Crystals of space group R3m that contain sulfur and their formation energy and band gap

This table gives formation energy and band gap for 11 crystals of space group R3m that contain sulfur. The values are not measured. They were calculated with r2SCAN, using VASP 6.6.1. Unlike the other columns, the mean atomic mass is fixed by the formula and needs no calculation.

\begin{tabular}{lrrr}
\hline
crystal & formation energy (eV/atom) & mean atomic mass (u) & band gap (eV) \\
\hline
Mg3Cd2Se2S3 & -1.2481 & 55 & 2.38 \\
In4CdSb4S & -0.3169 & 109 & 0.00 \\
CuAg3Ge4P4S4 & -0.1700 & 58 & 0.00 \\
Cd3Hg2Se2S3 & -0.5456 & 99 & 0.19 \\
CuSbS2 & -0.0525 & 62 & 0.00 \\
Zn3Cd2Se4S & -0.8050 & 77 & 1.32 \\
MgCd3Se2S2 & -0.9617 & 73 & 1.36 \\
Mg5Te4S & -1.1323 & 66 & 2.47 \\
MgZnS2 & -1.3014 & 38 & 3.04 \\
Al4CdAs4S & -0.6787 & 55 & 1.96 \\
NiS & -0.4671 & 45 & 0.00 \\
\hline
\end{tabular}

The highest formation energy in the table belongs to CuSbS2 (-0.0525 eV/atom), and the lowest to MgZnS2 (-1.3014 eV/atom). As a rule of thumb for this table, the larger the band gap, the lower the formation energy. Not every pair of crystals follows it.

Mg5Te4S and Mg3Cd2Se2S3 do not follow this tendency. Mg5Te4S has the larger band gap (2.47 eV against 2.38 eV), but its formation energy is higher (-1.1323 eV/atom against -1.2481 eV/atom). Averaged over the 4 crystals that contain magnesium, the formation energy is -1.1609 eV/atom. Averaged over the rest, it is -0.4337 eV/atom.